**Table of net spin moments per atom for crystals of space group I4/mmm**

For 6 crystals of space group I4/mmm, we calculated the net spin moments per atom with LDA in GPAW, and the results are listed in the table. The crystal structures were relaxed beforehand with a different method, r2SCAN. The mean atomic mass follows from the formula of each crystal and was not calculated.

| crystal | mean atomic mass (u) | net moment per atom (μB) |
|---|---|---|
| VBe12 | 12.2 | 0.015 |
| Sr2VO4 | 41.5 | 0.112 |
| CaCo2As2 | 61.6 | 0.248 |
| Sr2CrO4 | 41.6 | 0.268 |
| VRh2Sn | 93.9 | 0.313 |
| TiMn2Ga5 | 63.3 | 0.611 |

As a rule, the crystals with a higher mean atomic mass also have a larger net spin moment per atom, though the rule is not strict. The tendency does not hold everywhere. Take CaCo2As2 and Sr2CrO4: CaCo2As2 has the higher mean atomic mass, 61.6 u against 41.6 u, but its net spin moment per atom of 0.248 μB is smaller than the 0.268 μB of Sr2CrO4. The mean net spin moment per atom is 0.147 μB for the 3 crystals that contain vanadium and 0.376 μB for all the others.